## Point defects in crystals that contain antimony: outward shift of the neighbours, defect formation energy and maximum shift of a host atom

Each of the 14 point defects in crystals that contain antimony in the table was calculated with MACE-MPA-0 in MACE 0.3.16, and the columns give the outward shift of the neighbours, defect formation energy and maximum shift of a host atom that came out.

```
crystal      crystal structure                                                       defect  mean outward shift of neighbours (Å)  defect formation energy (eV)  max. shift of a host atom (Å)
Ga3In2Sb2P3                R3m            Sb-on-Ga antisite (next to 4 P), cell of 30 atoms                                  0.22                           1.2                          0.254
AlGa3Sb2As2                R3m  As-on-Ga antisite (next to 3 As and 1 Sb), cell of 32 atoms                                  0.07                           1.3                          0.074
KHgSb                 P6_3/mmc                                  K vacancy, cell of 23 atoms                                  0.00                           1.5                          0.106
Cu4SbAs                   P4mm                          Cu-on-As antisite, cell of 24 atoms                                 -0.03                           0.6                          0.113
YMgBiSb                 P4/nmm                                 Sb vacancy, cell of 31 atoms                                 -0.07                           2.0                          0.215
BiSbTe2Se                    –  Se vacancy (next to 2 Bi and 4 Sb), sheet, cell of 19 atoms                                 -0.12                           1.4                          0.233
GaAlSb2                   P3m1  Ga-on-Sb antisite (next to 3 Al and 1 Ga), cell of 36 atoms                                 -0.13                           1.2                          0.186
In4SbP3                   Amm2                           P-on-Sb antisite, cell of 32 atoms                                 -0.19                          -0.5                          0.231
AlGa5Sb6                  P3m1                   Sb vacancy (site 4 of 6), cell of 35 atoms                                 -0.22                           2.4                          1.154
GaIn3Sb3P                 Pmm2                                 Ga vacancy, cell of 31 atoms                                 -0.26                           1.2                          0.288
In2Ag4SnSb                Pmm2                                 Sn vacancy, cell of 31 atoms                                 -0.28                           0.1                          0.940
Al2SbAs                   P3m1                                 Sb vacancy, cell of 35 atoms                                 -0.34                           2.5                          0.638
Sb4Te3Se3                    –            Sb vacancy (site 1 of 4), sheet, cell of 19 atoms                                 -0.49                           1.4                          2.567
Ga2SbAs                  P-4m2                                 Sb vacancy, cell of 31 atoms                                 -0.56                           1.9                          0.679
```

Most crystals with a larger outward shift of the neighbours show a smaller maximum shift of a host atom, but this holds as a tendency rather than a rule. An example that breaks the trend is the Sb-on-Ga antisite in Ga3In2Sb2P3, which has a larger outward shift of the neighbours than the Ga-on-Sb antisite in GaAlSb2 (0.22 Å and -0.13 Å) but a maximum shift of a host atom that is larger (0.254 Å and 0.186 Å).

We see the same kind of deviation for the Sb vacancy in AlGa5Sb6 relative to the Sb vacancy in Al2SbAs. Its outward shift of the neighbours is larger (-0.22 Å, compared with -0.34 Å for the Sb vacancy in Al2SbAs), and still its maximum shift of a host atom is larger, at 1.154 Å as opposed to 0.638 Å. Sorted from the largest maximum shift of a host atom to the smallest maximum shift of a host atom, the list starts with the Sb vacancy in Sb4Te3Se3 at 2.567 Å and ends with the As-on-Ga antisite in AlGa3Sb2As2 at 0.074 Å.

The defect energies are for neutral defects, with atoms exchanged with the pure elements.